Band gap, effective electron mass and effective hole mass across crystals that contain sulfur

Calculations with mBJ in VASP gave the band gap, effective electron mass and effective hole mass listed here. The table holds 11 crystals that contain sulfur. The crystal structures were relaxed beforehand with r2SCAN.

```
crystal    structure  band gap (eV)  electron mass (mₑ)  hole mass (mₑ)
NaBiSO        I4_1md          1.085               0.459            0.37
Na2Bi2S3O       Imm2          0.629               0.452            0.39
Zn2HgSe2S       Imm2          1.611               0.177            0.41
CaAu2SiS4       I222          1.794               0.357            0.59
Zn5SeS4        I-4m2          3.399               0.253            0.59
ZnS           P6_3mc          3.799               0.268            0.60
MgSc2S4       spinel          2.507               0.730            0.73
Ca3SiS          Imma          0.982               0.811            1.10
AgSbS2          C2/c          1.744               0.752            1.41
MgZnGeS4        Imma          0.896               0.539            1.43
MgZrS3            Cm          0.866               0.785            1.47
```

The effective hole mass ranges from 0.37 mₑ for NaBiSO to 1.47 mₑ for MgZrS3. As a rule, a larger effective hole mass comes with a larger effective electron mass. The rule is not strict. The tendency does not hold for Zn5SeS4 and NaBiSO. The effective hole mass is 0.59 mₑ for Zn5SeS4 and 0.37 mₑ for NaBiSO. The effective electron mass is 0.253 mₑ for Zn5SeS4 and 0.459 mₑ for NaBiSO, so smaller for Zn5SeS4. Split the table in two. The 3 crystals that contain magnesium have a mean effective hole mass of 1.21 mₑ. The rest have a mean of 0.68 mₑ.